Crystals of three elements: volume per atom and Fermi velocity

The values below are calculated, not measured. They give the volume per atom and Fermi velocity of 11 crystals of three elements, from PBEsol runs in VASP.

| crystal | volume per atom (Å³) | mean Fermi velocity (×10⁵ m/s) |
|---|---|---|
| TiCo2Ni (P4/mmm) | 11.145 | 2.40 |
| VMn2Si (Heusler) | 10.983 | 2.44 |
| Co2SO (P3m1) | 12.063 | 2.46 |
| ZrRuN2 (P-6m2) | 10.779 | 2.78 |
| FeCoNi2 (Cmmm) | 10.589 | 3.05 |
| CdCuS2 (C2/m) | 18.508 | 5.39 |
| Ni2PdSn (Heusler) | 13.563 | 5.68 |
| PtSiPb (half-Heusler) | 20.785 | 8.09 |
| InAu2Sb (P4/mmm) | 20.791 | 8.83 |
| AlGaAu (P4mm) | 17.908 | 9.20 |
| HgSnPb2 (Cm) | 27.527 | 10.36 |

As a rule, the volume per atom is larger where the Fermi velocity is higher. The rule does not always hold. Among the departures from this tendency is FeCoNi2. Its Fermi velocity of 3.05 ×10⁵ m/s exceeds the 2.40 ×10⁵ m/s of TiCo2Ni, whereas its volume per atom (10.589 Å³) is smaller than the 11.145 Å³ found for TiCo2Ni. The Fermi velocity averages 2.64 ×10⁵ m/s over the 3 crystals that contain cobalt. Over the other crystals it averages 6.60 ×10⁵ m/s.